## Shear modulus, transverse speed of sound and Grüneisen parameter for crystals that contain potassium

For each of 19 crystals that contain potassium, the shear modulus, transverse speed of sound and Grüneisen parameter were calculated using PET-OMAD-S as implemented in UPET 0.3.1, and the results are collected in the following table.

| crystal | shear modulus (GPa) | transverse speed of sound (km/s) | Grüneisen parameter at 300 K |
|---|---|---|---|
| K2HCl (P4/mmm) | 10 | 2.42 | 0.680 |
| RbK3Cl4 (Pm-3m) | 9 | 2.04 | 1.668 |
| K4ZnAs2 (R-3m) | 6 | 1.59 | 1.197 |
| KNa3O2 (Pn-3m) | 10 | 2.04 | 1.528 |
| K2Mg2SbP (Imma) | 16 | 2.43 | 1.219 |
| K4HF3 (Pm-3m) | 16 | 2.61 | 1.702 |
| KNaTe (P4/nmm) | 9 | 1.72 | 1.323 |
| K3LaY2Te6 (C2/m) | 15 | 1.79 | 1.426 |
| K2AgP (Cmcm) | 13 | 2.01 | 1.393 |
| KMgF3 (cubic perovskite) | 46 | 3.82 | 1.432 |
| Rb3KCl4 (Pm-3m) | 9 | 1.81 | 1.643 |
| KMgH3 (cubic perovskite) | 32 | 4.26 | 0.892 |
| K4H3Cl (Pm-3m) | 10 | 2.58 | 0.531 |
| CsK3F4 (Pm-3m) | 14 | 2.11 | 1.574 |
| KNa3F4 (Pm-3m) | 25 | 3.11 | 1.870 |
| K3La2YTe6 (C2/m) | 13 | 1.63 | 1.332 |
| K4CdP2 (R-3m) | 8 | 1.87 | 1.351 |
| KYSe2 (R-3m) | 24 | 2.41 | 1.405 |
| K4Li4SeS3 (I4mm) | 17 | 2.75 | 1.308 |

The values of shear modulus span the interval between 6 GPa, for K4ZnAs2, and 46 GPa, for KMgF3. The transverse speed of sound and the shear modulus are positively correlated in this set, in that a higher transverse speed of sound usually goes together with a higher shear modulus. RbK3Cl4 and K3La2YTe6 depart from this trend: RbK3Cl4 has the higher transverse speed of sound (2.04 km/s against 1.63 km/s), yet its shear modulus is lower (9 GPa against 13 GPa). A comparison of K2HCl with K3LaY2Te6 gives a further counter-example. Despite its higher transverse speed of sound (2.42 km/s, against 1.79 km/s for K3LaY2Te6), K2HCl shows a shear modulus of 10 GPa, which is lower than the value of 15 GPa obtained for K3LaY2Te6. A mean shear modulus of 31 GPa is found for the 3 crystals that contain magnesium, and a mean of 13 GPa for all others.